Point defects in crystals that contain titanium: change in volume per atom and distance to the site's neighbours

Here we give the change in volume per atom and distance to the site's neighbours of 12 point defects in crystals that contain titanium. The values come from MACE-MPA-0 calculations in MACE.

```
crystal,crystal structure,defect,change in volume (%),mean distance to neighbours (Å)
Sr2HfTiO6,I4/m,"Ni-doped, cell of 40 atoms",-0.6,1.9845
TiH2,fluorite,"V-doped, cell of 24 atoms",-1.5,1.8447
Ti7C3N4,R3m,8.33% S,2.5,2.3502
Ti5CN4,I4/m,20% Mn,-3.2,2.0861
Ti4Al7Co,Pmmm,14.3% Zn,-0.5,2.7972
BaTiO3,R3m,25% La,-3.5,2.7911
Hf2Ti3CN4,R-3m,16.7% Zr,0.4,2.2748
TiSiO4,F-43m,25% F,8.7,1.9248
Ti4C3,R-3m,"N-doped, cell of 28 atoms",0.1,2.1945
HfTi3O8,P2,6.25% F,1.3,2.1740
TiSiC2,R3m,"Sc-doped, −1% biaxial strain in the (0001) plane, cell of 64 atoms",0.6,2.1999
TiMo,CsCl type,"Hf-doped, cell of 32 atoms",1.4,2.8086
```

Of all crystals here, TiSiO4 with 25% F has the largest change in volume per atom. Its value is 8.7 %. The smallest change in volume per atom belongs to BaTiO3 with 25% La, with −3.5 %. Knowing the distance to the site's neighbours of a crystal here does not tell us much about its change in volume per atom. The distance to the site's neighbours is almost equal for BaTiO3 with 25% La (2.7911 Å) and Hf-doped TiMo (2.8086 Å). The change in volume per atom is not: −3.5 % for BaTiO3 with 25% La, 1.4 % for Hf-doped TiMo.